Oxygen vacancies and their outward shift of the neighbours, maximum shift of a host atom and defect formation energy

The table below lists outward shift of the neighbours, maximum shift of a host atom and defect formation energy for 12 oxygen vacancies. All values were calculated with SevenNet-l3i5 in SevenNet.

```json
[
  {"crystal": "Zr2SiGeO8", "crystal structure": "I-4", "defect": "O vacancy (next to 1 Ge), cell of 23 atoms", "mean outward shift of neighbours (Å)": -0.3, "max. shift of a host atom (Å)": 0.338, "defect formation energy (eV)": 3.7},
  {"crystal": "Hf3NbO8", "crystal structure": "Pmm2", "defect": "O vacancy (site 4 of 6), cell of 23 atoms", "mean outward shift of neighbours (Å)": -0.2, "max. shift of a host atom (Å)": 0.239, "defect formation energy (eV)": 4.5},
  {"crystal": "Zn2SiO4", "crystal structure": "I-42d", "defect": "O vacancy, cell of 27 atoms", "mean outward shift of neighbours (Å)": -0.1, "max. shift of a host atom (Å)": 0.345, "defect formation energy (eV)": 5.2},
  {"crystal": "Zr2HfTiO8", "crystal structure": "I-42m", "defect": "O vacancy (4-fold site), cell of 23 atoms", "mean outward shift of neighbours (Å)": -0.1, "max. shift of a host atom (Å)": 0.351, "defect formation energy (eV)": 5.5},
  {"crystal": "CsSbP2O8", "crystal structure": "P-3", "defect": "O vacancy (4-fold site), cell of 35 atoms", "mean outward shift of neighbours (Å)": -0.1, "max. shift of a host atom (Å)": 0.101, "defect formation energy (eV)": 3.6},
  {"crystal": "Zr3HfO8", "crystal structure": "Pmm2", "defect": "O vacancy (site 4 of 6), cell of 23 atoms", "mean outward shift of neighbours (Å)": -0.1, "max. shift of a host atom (Å)": 0.160, "defect formation energy (eV)": 5.8},
  {"crystal": "Al3GaO6", "crystal structure": "Cm", "defect": "O vacancy (site 1 of 6), cell of 29 atoms", "mean outward shift of neighbours (Å)": -0.1, "max. shift of a host atom (Å)": 0.490, "defect formation energy (eV)": 5.2},
  {"crystal": "Al4SiO8", "crystal structure": "C2/m", "defect": "O vacancy (next to 3 Al), cell of 25 atoms", "mean outward shift of neighbours (Å)": -0.1, "max. shift of a host atom (Å)": 0.201, "defect formation energy (eV)": 6.6},
  {"crystal": "Mg3Zn2O5", "crystal structure": "C2/m", "defect": "O vacancy (next to 3 Mg and 3 Zn), cell of 29 atoms", "mean outward shift of neighbours (Å)": -0.1, "max. shift of a host atom (Å)": 0.252, "defect formation energy (eV)": 5.0},
  {"crystal": "BaCaNb2O6", "crystal structure": "Amm2", "defect": "O vacancy (6-fold site), cell of 29 atoms", "mean outward shift of neighbours (Å)": 0.0, "max. shift of a host atom (Å)": 0.281, "defect formation energy (eV)": 6.0},
  {"crystal": "Ba2ZrHfO6", "crystal structure": "P4/mmm", "defect": "O vacancy (next to 2 Zr), cell of 29 atoms", "mean outward shift of neighbours (Å)": 0.0, "max. shift of a host atom (Å)": 0.163, "defect formation energy (eV)": 6.4},
  {"crystal": "Ba2TiSnO6", "crystal structure": "Amm2", "defect": "O vacancy (next to 1 Ti), cell of 29 atoms", "mean outward shift of neighbours (Å)": 0.4, "max. shift of a host atom (Å)": 0.371, "defect formation energy (eV)": 5.0}
]
```

The O vacancy in Al3GaO6 has the largest maximum shift of a host atom in the table, at 0.490 Å. The O vacancy in CsSbP2O8 has the smallest, at 0.101 Å. Knowing the maximum shift of a host atom of a crystal here tells you little about its outward shift of the neighbours.